In this section we turn to 8 films that contain oxygen, whose band gap, electron affinity and ionisation energy were calculated with rev-vdW-DF2 using VASP 6.6.1 and are set out in the table below. Before these calculations were made, the structures had been relaxed with a different method, r2SCAN.

```
crystal        crystal structure    film  band gap (eV)  electron affinity (eV)  ionisation energy (eV)
GeSnO4(010)                 Cmmm  10.0 Å            1.0                    6.34                     7.4
Zn3SO2(110)               Cmc2_1  15.3 Å            1.6                    4.94                     6.5
Ga2O3(0001)                 R-3c   4.5 Å            2.2                    4.09                     6.3
SnSiO4(010)                 Cmmm   6.4 Å            1.7                    6.00                     7.7
Ta2O5(010)                  Pmmn  13.0 Å            1.0                    4.77                     5.8
ZrHfO4(010)                   Pc  10.5 Å            4.0                    3.40                     7.4
CdGeO3(11-20)               R-3c   7.9 Å            1.0                    5.75                     6.8
CaMoO4(001)               I4_1/a   5.7 Å            3.6                    3.91                     7.5
```

The electron affinity and the band gap tend to run in opposite directions: where the electron affinity is larger, the band gap is mostly smaller. Compare SnSiO4(010) and Ta2O5(010). Although the electron affinity of SnSiO4(010) is larger (6.00 eV against 4.77 eV), its band gap (1.7 eV) is larger than the 1.0 eV of Ta2O5(010).